Computed minimum optical phonon frequency, mean nearest-neighbour distance and maximum zone-centre phonon frequency without LO shift of selected crystals of three elements

Below are the minimum optical phonon frequency, mean nearest-neighbour distance and maximum zone-centre phonon frequency without LO shift of 10 crystals of three elements. They were calculated, not measured. The method was PET-OMat-S, and the program was UPET. The mean atomic mass is not a result of the calculations. It follows from the formula.

```
crystal   structure  min. optical phonon at Γ (cm⁻¹)  mean atomic mass (u)  mean nearest-neighbour distance (Å)  max. phonon at Γ, no LO shift (cm⁻¹)
Zn2TeSe        R-3m                            -50.8                    84                               2.7540                                   157
Ga2TeS2      I4/mmm                             26.1                    66                               2.7006                                   229
AlCo2Ag3       P2/m                             46.3                    78                               2.5944                                   299
Ti2Pb3S7     I4/mmm                           -147.1                    78                               2.5522                                   324
Pt2SiGe        Pmm2                             40.0                   123                               2.5336                                   341
NaLi3Se2       Cmme                           -114.4                    34                               2.4459                                   527
HfV7N8         P2/m                           -134.0                    40                               2.0401                                   663
MgV2C2         P4mm                             76.7                    30                               2.0293                                   616
SiPbC2          R3m                            141.9                    65                               1.9852                                   774
ScTaO4       Cmc2_1                             48.5                    48                               1.9697                                   941
```

Sorted by maximum zone-centre phonon frequency without LO shift, the table starts with Zn2TeSe at 157 cm⁻¹. It ends with ScTaO4 at 941 cm⁻¹. The mean nearest-neighbour distance and the maximum zone-centre phonon frequency without LO shift tend to move in opposite directions. This holds for most entries. HfV7N8 does not fit this pattern when set beside MgV2C2. Its mean nearest-neighbour distance is larger, 2.0401 Å against 2.0293 Å. Its maximum zone-centre phonon frequency without LO shift is higher, 663 cm⁻¹ against 616 cm⁻¹. The phonon table lists imaginary frequencies as negative numbers. Each such entry shows that the structure is not stable in this form.